This table gives calculated net spin moment per atom and formation energy for 6 crystals of space group Pmc2_1 that contain boron. The calculations used PBE and were run in VASP.

| crystal | net moment per atom (μB) | formation energy (eV/atom) |
|---|---|---|
| V2FeB2 | 0.000 | -0.662 |
| FeMo2B2 | 0.000 | -0.453 |
| Nb2FeB2 | 0.000 | -0.612 |
| Co2MoB3 | 0.167 | 0.052 |
| FeCoB2 | 0.273 | -0.373 |
| Fe6BC | 1.449 | -0.076 |

Values of the formation energy extend from 0.052 eV/atom in the case of Co2MoB3 to -0.662 eV/atom in the case of V2FeB2. Across the table, the formation energy is usually higher where the net spin moment per atom is larger. Against this tendency, the formation energy of FeCoB2 is lower than that of Co2MoB3, -0.373 eV/atom as opposed to 0.052 eV/atom, even though FeCoB2 has the larger net spin moment per atom of the two (0.273 μB as opposed to 0.167 μB).